Mean nearest-neighbour distance and surface energy of films that contain nickel

The following mean nearest-neighbour distance and surface energy values were obtained from LAMMPS 22 Jul 2025 calculations with MEAM. The set comprised 12 films that contain nickel.

\begin{tabular}{lrrrr}
\hline
crystal & crystal structure & film & mean nearest-neighbour distance (Å) & surface energy (J/m²) \\
\hline
NiPt3(001) & C2/c & 8.9 Å & 2.65 & 1.657 \\
TiAl2Ni(100) & I4/mmm & 4.3 Å & 2.63 & 0.986 \\
Al4Ni(110) & I4/m & 4.3 Å & 2.60 & 1.197 \\
Fe2Ni(001) & I4/mmm & 16.6 Å & 2.52 & 2.469 \\
MnNi(110) & CsCl type & 4.1 Å & 2.50 & 1.329 \\
Al3CoNi2(100) & Cmmm & 8.1 Å & 2.47 & 1.490 \\
Ni4Pd(10-11) & R-3m & 6.7 Å & 2.46 & 1.786 \\
NiCu5(010) & C2/m & 3.8 Å & 2.43 & 1.404 \\
Fe3Co2Ni(110) & P4/mmm & 4.1 Å & 2.41 & 2.094 \\
Fe4CoNi2(0001) & R-3m & 11.5 Å & 2.41 & 2.377 \\
Ti2Ni(111) & antifluorite & 10.1 Å & 2.40 & 2.480 \\
NiCu2(111) & fluorite & 19.0 Å & 2.35 & 0.941 \\
\hline
\end{tabular}

NiPt3(001) came out with the largest mean nearest-neighbour distance, 2.65 Å. At the other end, NiCu2(111) gave 2.35 Å. No clear relation between the mean nearest-neighbour distance and the surface energy was found in this table.